Calculated mean nearest-neighbour distance, formation energy and minimum optical phonon frequency of crystals that contain selenium

The table lists mean nearest-neighbour distance, formation energy and minimum optical phonon frequency for 10 crystals that contain selenium, calculated with PET-OMat-S in UPET.

```
crystal	structure	mean nearest-neighbour distance (Å)	formation energy (eV/atom)	min. optical phonon at Γ (cm⁻¹)
ZnCdSe2	P6_3mc	2.5387	-0.64	31.7
TiSnSe4	Cmmm	2.5845	-0.55	-57.5
Cd4Hg2SeS5	P3m1	2.5852	-0.46	20.4
MgHgSe2	R3m	2.6323	-0.71	33.8
Mg2Sn3SeS4	Imm2	2.7256	-0.74	-84.8
Mn2TeSe	P-6m2	2.7401	-0.22	108.6
ZrWSe4	P4/mmm	2.7577	-0.39	48.3
HgPb3Se2S2	Cm	2.7683	-0.37	17.1
SnBi2Se4	I-4m2	2.9312	-0.30	-79.0
BiSbTe2Se	Imm2	3.0053	-0.05	-72.5
```

The highest formation energy belongs to BiSbTe2Se (-0.05 eV/atom), the lowest to Mg2Sn3SeS4 (-0.74 eV/atom). Crystals with a higher formation energy mostly have a larger mean nearest-neighbour distance as well. An exception: TiSnSe4 has a higher formation energy than Mg2Sn3SeS4 (-0.55 eV/atom against -0.74 eV/atom), while its mean nearest-neighbour distance is smaller (2.5845 Å against 2.7256 Å). A further exception: Mn2TeSe has a higher formation energy than HgPb3Se2S2, -0.22 eV/atom against -0.37 eV/atom, but its mean nearest-neighbour distance is smaller, 2.7401 Å against 2.7683 Å. A negative frequency in the table marks an imaginary mode. Such a mode means the structure is unstable as given.